Crystals of space group I422: calculated elastic constant C12, lattice parameter c, Debye temperature and elastic constant C44

This table gathers calculated values of the elastic constant C12, lattice parameter c, Debye temperature and elastic constant C44 for 7 crystals of space group I422. All of them come from PET-OMAD-S calculations run in UPET 0.3.1.

```
crystal    C12 (GPa)  c (Å)  elastic Debye temperature (K)  C44 (GPa)
Ta4BC          126.3  4.900                         428.73        145
ZnAl4Pd         82.7  5.014                         331.01         23
KNaAl2Te4       17.3  6.834                         189.24         13
In4CuAg         50.0  5.381                         171.97         12
PtRhPb4         65.0  5.772                         158.75         18
AuRhPb4         61.3  5.702                         141.02         15
HgRhPb4         55.8  5.627                         127.83         11
```

For most pairs of crystals in the table, the one whose elastic constant C44 is higher also has the higher elastic constant C12. The tendency does not hold for KNaAl2Te4 and HgRhPb4. Here the crystal with the higher elastic constant C44 is KNaAl2Te4 (13 GPa against 11 GPa), but the elastic constant C12 of KNaAl2Te4 (17.3 GPa) is lower than that of HgRhPb4 (55.8 GPa). The highest elastic constant C12 in this set belongs to Ta4BC (126.3 GPa), and the lowest elastic constant C12 belongs to KNaAl2Te4 (17.3 GPa).